## Calculated maximum atomic spin moment, density of states near the Fermi level and work function for films with (110) faces

This entry collects maximum atomic spin moment, density of states near the Fermi level and work function for 7 films with (110) faces. None of the values is measured: I calculated all of them in SIESTA with PBEsol. Before these calculations I relaxed the crystal structures with a different method, PBE.

| crystal | crystal structure | film | max. spin moment of an atom (μB) | DOS within 0.2 eV of the Fermi level (states/eV per atom) | work function (eV) |
|---|---|---|---|---|---|
| Fe2CoCu(110) | Pmmm | 4.2 Å | 2.8 | 1.15 | 4.758 |
| MnNiSb(110) | half-Heusler | 10.4 Å | 4.1 | 0.37 | 4.323 |
| VAu4(110) | I4/m | 13.8 Å | 2.4 | 1.00 | 4.910 |
| BeCo(110) | CsCl type | 5.5 Å | 0.9 | 1.12 | 4.977 |
| MnGa(110) | P4/mmm | 7.7 Å | 3.4 | 0.85 | 4.464 |
| Fe3Pd2Pt(110) | P4/mmm | 7.7 Å | 3.3 | 1.01 | 4.515 |
| Ni(110) | fcc | 8.7 Å | 0.8 | 1.94 | 4.215 |

A higher density of states near the Fermi level mostly goes with a smaller maximum atomic spin moment in this table. Compare Fe2CoCu(110) and VAu4(110). Although the density of states near the Fermi level of Fe2CoCu(110) (1.15 states/eV per atom) is higher than that of VAu4(110) (1.00 states/eV per atom), the maximum atomic spin moment of Fe2CoCu(110) (2.8 μB) is larger than that of VAu4(110) (2.4 μB). No crystal here exceeds the maximum atomic spin moment of MnNiSb(110), which is 4.1 μB, and none falls below that of Ni(110), which is 0.8 μB.